The following table gathers calculated mean nearest-neighbour distance, formation energy and Poisson's ratio for 17 crystals of space group R3m that contain carbon. The calculations were performed in VASP 6.6.1 at the PBEsol level. The mean atomic mass depends only on the formula and is therefore not a calculated quantity.

```json
[
  {"crystal": "TiNb3CN3", "mean nearest-neighbour distance (Å)": 2.15, "formation energy (eV/atom)": -1.27, "Poisson's ratio": 0.2630, "mean atomic mass (u)": 48},
  {"crystal": "Al2CO", "mean nearest-neighbour distance (Å)": 1.92, "formation energy (eV/atom)": -1.10, "Poisson's ratio": 0.3202, "mean atomic mass (u)": 20},
  {"crystal": "NaCNO", "mean nearest-neighbour distance (Å)": 1.51, "formation energy (eV/atom)": -0.97, "Poisson's ratio": 0.4057, "mean atomic mass (u)": 16},
  {"crystal": "ZrTiC", "mean nearest-neighbour distance (Å)": 2.17, "formation energy (eV/atom)": -0.66, "Poisson's ratio": 0.2517, "mean atomic mass (u)": 50},
  {"crystal": "TiNbC", "mean nearest-neighbour distance (Å)": 2.12, "formation energy (eV/atom)": -0.61, "Poisson's ratio": 0.4174, "mean atomic mass (u)": 51},
  {"crystal": "ZrNbC", "mean nearest-neighbour distance (Å)": 2.20, "formation energy (eV/atom)": -0.57, "Poisson's ratio": 0.3841, "mean atomic mass (u)": 65},
  {"crystal": "LiCSN", "mean nearest-neighbour distance (Å)": 1.48, "formation energy (eV/atom)": -0.35, "Poisson's ratio": 0.3637, "mean atomic mass (u)": 16},
  {"crystal": "TiSi3C4", "mean nearest-neighbour distance (Å)": 1.90, "formation energy (eV/atom)": -0.17, "Poisson's ratio": 0.3152, "mean atomic mass (u)": 23},
  {"crystal": "Ti2Si3C5", "mean nearest-neighbour distance (Å)": 1.92, "formation energy (eV/atom)": -0.16, "Poisson's ratio": 0.3263, "mean atomic mass (u)": 24},
  {"crystal": "WMoC", "mean nearest-neighbour distance (Å)": 2.11, "formation energy (eV/atom)": -0.09, "Poisson's ratio": 0.3070, "mean atomic mass (u)": 97},
  {"crystal": "Si4SnC5", "mean nearest-neighbour distance (Å)": 1.90, "formation energy (eV/atom)": 0.04, "Poisson's ratio": 0.1962, "mean atomic mass (u)": 29},
  {"crystal": "VAlC2", "mean nearest-neighbour distance (Å)": 1.89, "formation energy (eV/atom)": 0.18, "Poisson's ratio": 0.3366, "mean atomic mass (u)": 25},
  {"crystal": "CuSeCN", "mean nearest-neighbour distance (Å)": 1.51, "formation energy (eV/atom)": 0.29, "Poisson's ratio": 0.3584, "mean atomic mass (u)": 42},
  {"crystal": "WSiC2", "mean nearest-neighbour distance (Å)": 1.93, "formation energy (eV/atom)": 0.30, "Poisson's ratio": 0.2888, "mean atomic mass (u)": 59},
  {"crystal": "CuTeCN", "mean nearest-neighbour distance (Å)": 1.57, "formation energy (eV/atom)": 0.38, "Poisson's ratio": 0.3501, "mean atomic mass (u)": 54},
  {"crystal": "MgSnSeC", "mean nearest-neighbour distance (Å)": 2.25, "formation energy (eV/atom)": 0.40, "Poisson's ratio": 0.3571, "mean atomic mass (u)": 58},
  {"crystal": "VInC2", "mean nearest-neighbour distance (Å)": 1.94, "formation energy (eV/atom)": 0.67, "Poisson's ratio": 0.3572, "mean atomic mass (u)": 47}
]
```

No crystal in the table exceeds TiNbC in Poisson's ratio (0.4174), and none falls below Si4SnC5 (0.1962). Within this table, the mean nearest-neighbour distance and the Poisson's ratio show no clear relation to one another. A similar mean nearest-neighbour distance does not guarantee a similar Poisson's ratio: TiNb3CN3 (2.15 Å) and TiNbC (2.12 Å) have Poisson's ratios of 0.2630 and 0.4174 respectively. A mean Poisson's ratio of 0.2816 is found for the 4 crystals that contain silicon, and one of 0.3440 for the remaining crystals.

These results do not show that all of the crystals can be made. Some of them have so far been described only on paper.